### Density and mean nearest-neighbour distance of crystals of space group I-4

The table lists density and mean nearest-neighbour distance for 7 crystals of space group I-4, calculated with r2SCAN+rVV10 in the unnamed plane-wave code. The mean atomic mass needs no calculation, since the formula already fixes it.

| crystal | density (g/cm³) | mean nearest-neighbour distance (Å) | mean atomic mass (u) |
|---|---|---|---|
| ZnSnPbSe4 | 5.47 | 2.56 | 101.0 |
| In2CuAgSe4 | 5.76 | 2.49 | 89.6 |
| Cu2ZnSnSe4 | 5.72 | 2.43 | 78.4 |
| AlGaAg2S4 | 4.34 | 2.33 | 55.1 |
| Zn2SiSnP4 | 4.06 | 2.32 | 50.2 |
| SrMgMoPbO6 | 6.89 | 2.07 | 51.1 |
| Sc2TaBiO8 | 7.48 | 1.99 | 50.7 |

In most pairs, the crystal with the larger mean nearest-neighbour distance also has the higher mean atomic mass. Zn2SiSnP4 and SrMgMoPbO6 go against this. The mean nearest-neighbour distance is 2.32 Å for Zn2SiSnP4 and 2.07 Å for SrMgMoPbO6, while the mean atomic mass is 50.2 u for Zn2SiSnP4 and 51.1 u for SrMgMoPbO6, so Zn2SiSnP4 has the lower mean atomic mass despite its larger mean nearest-neighbour distance. ZnSnPbSe4 tops the table in mean nearest-neighbour distance with 2.56 Å, while Sc2TaBiO8 comes last with 1.99 Å.